Crystals of space group P3m1: minimum direct gap, density and volume per atom

The table below lists the minimum direct gap, density and volume per atom of 9 crystals of space group P3m1, calculated with PBEsol in GPAW. Whether each of these crystals could be synthesised was outside what the calculations showed. Some had been proposed only on paper.

```
crystal,minimum direct gap (eV),density (g/cm³),volume per atom (Å³)
GeC5,2.33,4.8,7.7
SiC3,3.38,3.3,8.1
Mg3ZnO4,2.14,3.5,11.9
Mg3Zn5SeS7,1.68,3.5,20.8
BePbSeS,0.67,5.7,23.8
Ca2PH,1.63,1.9,23.9
Cd2HgSeS2,0.15,6.0,26.0
YCuTe2,1.21,6.3,27.0
Ba2SbI,1.43,4.3,50.4
```

A larger volume per atom mostly went together with a smaller minimum direct gap. Against the tendency, Ba2SbI shows a larger volume per atom than BePbSeS (50.4 Å³ vs. 23.8 Å³), while its minimum direct gap is larger (1.43 eV vs. 0.67 eV). Of the entries, 3 contain selenium. Their mean minimum direct gap was 0.83 eV, against 2.02 eV for the others.